## Results for hydrogen interstitials: defect formation energy and maximum shift of a host atom

For 9 hydrogen interstitials, the defect formation energy and maximum shift of a host atom were calculated with PBEsol using VASP. The results are tabulated below.

| crystal | crystal structure | defect | defect formation energy (eV) | max. shift of a host atom (Å) |
|---|---|---|---|---|
| TiIrO4 | Cmmm | H interstitial, cell of 25 atoms | -0.50 | 0.240 |
| VAlC2 | P6_3mc | H interstitial, cell of 33 atoms | 0.09 | 0.175 |
| Cr2FeS4 | spinel | H interstitial, cell of 29 atoms | 0.30 | 0.280 |
| TiSb2 | I4/mcm | H interstitial, cell of 25 atoms | 0.85 | 0.175 |
| ScAlCO | P6_3mc | H interstitial, cell of 33 atoms | 0.87 | 0.116 |
| Si7Ge6Sn | R3m | H interstitial, cell of 43 atoms | 1.18 | 0.372 |
| Mg2AsH | P4/mmm | H interstitial, cell of 33 atoms | 1.42 | 0.993 |
| Al2AsP | R3m | H interstitial, cell of 29 atoms | 1.77 | 0.864 |
| MgZnO2 | Amm2 | H interstitial, −0.5% biaxial strain in the (10-10) plane, cell of 33 atoms | 1.82 | 0.393 |

The H interstitial in Mg2AsH had the largest maximum shift of a host atom, at 0.993 Å, and the H interstitial in ScAlCO the smallest, at 0.116 Å. A larger maximum shift of a host atom tended to go with a higher defect formation energy. The H interstitial in TiIrO4 and the H interstitial in ScAlCO went against this tendency. The H interstitial in TiIrO4 had the larger maximum shift of a host atom (0.240 Å against 0.116 Å), yet its defect formation energy (-0.50 eV) was lower than that of the H interstitial in ScAlCO (0.87 eV). The H interstitial in Mg2AsH and the H interstitial in MgZnO2 formed a further exception. The H interstitial in Mg2AsH had the larger maximum shift of a host atom (0.993 Å against 0.393 Å), yet its defect formation energy was lower (1.42 eV against 1.82 eV).